Below are calculated volume per atom, effective electron mass, formation energy and effective hole mass for 6 crystals that contain silicon. Method: PBEsol, program: VASP 6.6.1.

| crystal | structure | volume per atom (Å³) | electron mass (mₑ) | formation energy (eV/atom) | hole mass (mₑ) |
|---|---|---|---|---|---|
| MgCu2SiSe4 | Pmn2_1 | 21.636 | 0.12 | -0.52 | 0.4 |
| Si5GeSn3C9 | P31m | 12.306 | 0.31 | 0.27 | 0.5 |
| HfSiGePbO8 | Imm2 | 10.856 | 0.22 | -2.15 | 1.6 |
| HfSiO4 | P2_1/c | 9.915 | 1.34 | -3.10 | 2.0 |
| Hf2SiGeO8 | P2/c | 11.095 | 0.58 | -3.01 | 2.5 |
| In4SiSnO10 | Amm2 | 13.244 | 0.22 | -1.81 | 2.8 |

Si5GeSn3C9 has the highest formation energy in the table at 0.27 eV/atom, and HfSiO4 the lowest at -3.10 eV/atom. Formation energy and volume per atom tend to move together here. The crystals with a higher formation energy mostly show a larger volume per atom.

This does not hold for Si5GeSn3C9 and MgCu2SiSe4, though: the formation energy of Si5GeSn3C9 is higher (0.27 eV/atom compared with -0.52 eV/atom), yet its volume per atom is smaller than that of MgCu2SiSe4 (12.306 Å³ compared with 21.636 Å³). For the 3 crystals that contain hafnium, the formation energy averages -2.75 eV/atom. The others average -0.69 eV/atom.